## Point defects in crystals that contain sulfur: substitution energy, distance to the site's neighbours and density of states near the Fermi level

The table below lists the substitution energy, distance to the site's neighbours and density of states near the Fermi level of 8 point defects in crystals that contain sulfur. All values were calculated with PBE+D3(BJ) in VASP 6.6.1.

\begin{tabular}{lrrrrr}
\hline
crystal & crystal structure & defect & substitution energy (eV) & mean distance to neighbours (Å) & DOS within 0.4 eV of the Fermi level (states/eV per atom) \\
\hline
PtSeS & P3m1 & P-doped, cell of 27 atoms & 0.239 & 2.420 & 0.20 \\
TaWSe2S2 & P-6m2 & P-doped, cell of 24 atoms & 1.590 & 2.447 & 0.45 \\
TiS2 & CdI2 type & P-doped, +1.5\% biaxial strain in the (0001) plane, cell of 27 atoms & 2.000 & 2.448 & 0.23 \\
NbSnS4 & P-3m1 & Ga-doped, cell of 24 atoms & 0.087 & 2.449 & 0.44 \\
Pt2TeSeS2 & P3m1 & P-doped, cell of 24 atoms & 0.177 & 2.457 & 0.26 \\
TaPtSeS3 & P3m1 & As-doped, cell of 24 atoms & 0.859 & 2.473 & 0.38 \\
HfNbS4 & P-3m1 & Ta-doped, cell of 24 atoms & -0.075 & 2.482 & 0.33 \\
MoSnS4 & Pmmn & Br-doped, cell of 24 atoms & -0.289 & 2.783 & 0.32 \\
\hline
\end{tabular}

As a general tendency, the distance to the site's neighbours is smaller where the substitution energy is higher. P-doped TiS2 and P-doped PtSeS go against this. With 2.000 eV, P-doped TiS2 has the higher substitution energy (for P-doped PtSeS it is 0.239 eV), but the distance to the site's neighbours of P-doped TiS2, 2.448 Å, is larger than that of P-doped PtSeS, 2.420 Å. The highest substitution energy belongs to P-doped TiS2 (2.000 eV), and the lowest to Br-doped MoSnS4 (-0.289 eV). The defects are neutral. Their energies assume that atoms are exchanged with the pure elements.